## Crystals that contain iridium: formation energy, mean nearest-neighbour distance, Young's modulus and transverse speed of sound

Below are 12 crystals that contain iridium with their formation energy, mean nearest-neighbour distance, Young's modulus and transverse speed of sound. Each value was calculated in UPET with PET-OMat-S.

```json
[
  {"crystal": "Ag2PtIr", "structure": "P4/mmm", "formation energy (eV/atom)": 0.3057, "mean nearest-neighbour distance (Å)": 2.741, "Young's modulus (GPa)": 113.6, "transverse speed of sound (km/s)": 1.63},
  {"crystal": "CrCoIrPb", "structure": "F-43m", "formation energy (eV/atom)": 0.3685, "mean nearest-neighbour distance (Å)": 2.730, "Young's modulus (GPa)": 131.2, "transverse speed of sound (km/s)": 1.89},
  {"crystal": "IrMoSiGe", "structure": "Pmm2", "formation energy (eV/atom)": -0.1805, "mean nearest-neighbour distance (Å)": 2.612, "Young's modulus (GPa)": 164.1, "transverse speed of sound (km/s)": 2.30},
  {"crystal": "NiCuIrRu", "structure": "Pmm2", "formation energy (eV/atom)": 0.0771, "mean nearest-neighbour distance (Å)": 2.561, "Young's modulus (GPa)": 285.2, "transverse speed of sound (km/s)": 2.87},
  {"crystal": "Al3NiCuIr", "structure": "P4mm", "formation energy (eV/atom)": -0.6053, "mean nearest-neighbour distance (Å)": 2.550, "Young's modulus (GPa)": 197.7, "transverse speed of sound (km/s)": 3.01},
  {"crystal": "Co5IrWMo", "structure": "Amm2", "formation energy (eV/atom)": -0.1262, "mean nearest-neighbour distance (Å)": 2.523, "Young's modulus (GPa)": 340.1, "transverse speed of sound (km/s)": 3.19},
  {"crystal": "Co10NiIr", "structure": "P3m1", "formation energy (eV/atom)": 0.0298, "mean nearest-neighbour distance (Å)": 2.464, "Young's modulus (GPa)": 250.4, "transverse speed of sound (km/s)": 3.11},
  {"crystal": "Al5Ni2Cu2Ir", "structure": "Cm", "formation energy (eV/atom)": -0.4862, "mean nearest-neighbour distance (Å)": 2.448, "Young's modulus (GPa)": 176.0, "transverse speed of sound (km/s)": 3.15},
  {"crystal": "PtIrSi2", "structure": "Pmc2_1", "formation energy (eV/atom)": -0.7189, "mean nearest-neighbour distance (Å)": 2.423, "Young's modulus (GPa)": 221.2, "transverse speed of sound (km/s)": 2.61},
  {"crystal": "Pt3IrSi4", "structure": "Pm", "formation energy (eV/atom)": -0.7043, "mean nearest-neighbour distance (Å)": 2.422, "Young's modulus (GPa)": 206.0, "transverse speed of sound (km/s)": 2.53},
  {"crystal": "Ni2PtIrSi2", "structure": "P3m1", "formation energy (eV/atom)": -0.4779, "mean nearest-neighbour distance (Å)": 2.355, "Young's modulus (GPa)": 144.6, "transverse speed of sound (km/s)": 2.15},
  {"crystal": "Ni3IrSi4", "structure": "Cc", "formation energy (eV/atom)": -0.5439, "mean nearest-neighbour distance (Å)": 2.315, "Young's modulus (GPa)": 183.3, "transverse speed of sound (km/s)": 2.98}
]
```

Crystals with a higher Young's modulus mostly have a higher transverse speed of sound as well. There are exceptions. Compare NiCuIrRu and Al5Ni2Cu2Ir. NiCuIrRu has the higher Young's modulus, 285.2 GPa against 176.0 GPa. But its transverse speed of sound is lower, 2.87 km/s against 3.15 km/s. Among these crystals, the Young's modulus of Co5IrWMo is highest, at 340.1 GPa. The Young's modulus of Ag2PtIr is lowest, at 113.6 GPa.